## Crystals that contain carbon: Young's modulus, bulk modulus, volume per atom and Poisson's ratio

The table gives Young's modulus, bulk modulus, volume per atom and Poisson's ratio of 17 crystals that contain carbon. These are calculated values, obtained with PET-OMAD-S in UPET 0.3.1.

```
crystal     structure  Young's modulus (GPa)  bulk modulus (GPa)  volume per atom (Å³)  Poisson's ratio
ZrTa2C3          Immm                  391.6              276.82                  11.4             0.26
Hf4Ta2CN5       P-3m1                  370.6              261.04                  11.2             0.26
Hf4CN2           Cmme                  311.9              211.47                  13.3             0.25
Si8Ge3C            Cm                  104.0               82.63                  19.7             0.29
Si2Ge3SnC6         Cm                  316.8              177.93                  12.0             0.20
VWCN              R3m                  379.1              310.28                   9.5             0.30
Hf2Ti2CN3         R3m                  403.7              251.67                  10.6             0.23
TiTa4NbC6          Cm                  398.2              289.08                  10.8             0.27
WGeC2            P3m1                  183.7              200.70                  12.4             0.35
TiW2CN2          Amm2                  461.6              319.75                  10.0             0.26
Ti3TaC4         Pm-3m                  425.1              259.14                  10.2             0.23
HfSi3C4          Amm2                  231.9              183.89                  11.7             0.29
ZrC         rock salt                  351.3              229.62                  12.7             0.24
Ti3CN2           C2/m                  449.6              272.42                   9.5             0.23
ZnB12C2          R-3m                  434.3              198.02                   7.7             0.13
Ta3InC          Pm-3m                  157.5              201.86                  15.8             0.37
Ti3Mo3P4C2      P-3m1                  300.4              206.85                  13.0             0.26
```

Sorting by volume per atom roughly reverses the order by Young's modulus. A larger volume per atom mostly means a lower Young's modulus. Compare Hf4CN2 and WGeC2. Volume per atom: 13.3 Å³ and 12.4 Å³. Young's modulus: 311.9 GPa and 183.7 GPa. So Hf4CN2 has the larger volume per atom but the higher Young's modulus. The same kind of exception occurs for Hf2Ti2CN3 and VWCN. Hf2Ti2CN3 has the larger volume per atom, 10.6 Å³ compared with 9.5 Å³. Its Young's modulus, however, is higher, 403.7 GPa compared with 379.1 GPa. The volume per atom ranges from 7.7 Å³ for ZnB12C2 to 19.7 Å³ for Si8Ge3C. Grouped by whether they contain germanium: mean volume per atom is 14.7 Å³ for the 3 that do and 11.2 Å³ for those that do not.

These calculations do not show whether all of these crystals can be made. Some exist only on paper.